## Computed values of Debye temperature, volume per atom and elastic constant C13 across crystals of three elements

The following table contains 9 crystals of three elements. For each, the Debye temperature, volume per atom and elastic constant C13 were computed with SevenNet-l3i5+D3(BJ) in SevenNet 0.13.0.

<table>
<tr><th>crystal</th><th>elastic Debye temperature (K)</th><th>volume per atom (Å³)</th><th>C13 (GPa)</th></tr>
<tr><td>Ga3In4As7 (R3m)</td><td>239</td><td>26.1</td><td>37.80</td></tr>
<tr><td>Ba3Ta2O8 (R-3m)</td><td>250</td><td>17.8</td><td>61.24</td></tr>
<tr><td>GaIn4P5 (I-4)</td><td>314</td><td>24.4</td><td>43.19</td></tr>
<tr><td>Ga2AsP (P-4m2)</td><td>322</td><td>21.4</td><td>56.86</td></tr>
<tr><td>GaAlP2 (P3m1)</td><td>431</td><td>20.2</td><td>49.28</td></tr>
<tr><td>ScIn3O6 (R3)</td><td>449</td><td>12.7</td><td>112.39</td></tr>
<tr><td>ScInO3 (R3m)</td><td>458</td><td>13.0</td><td>81.79</td></tr>
<tr><td>ZnSiN2 (R3m)</td><td>642</td><td>10.5</td><td>110.20</td></tr>
<tr><td>Si4SnC5 (R3m)</td><td>761</td><td>11.4</td><td>102.57</td></tr>
</table>

The volume per atom ranges from 10.5 Å³ for ZnSiN2 to 26.1 Å³ for Ga3In4As7. In general, the elastic constant C13 is lower where the volume per atom is larger, with some exceptions. The tendency does not hold for Ga2AsP and GaAlP2: with 21.4 Å³ the volume per atom of Ga2AsP is larger than the 20.2 Å³ of GaAlP2, while the elastic constant C13 of Ga2AsP, 56.86 GPa, is higher than that of GaAlP2, 49.28 GPa. For the 4 crystals that contain gallium, the volume per atom averages 23.0 Å³. The corresponding figure for the other crystals is 13.1 Å³.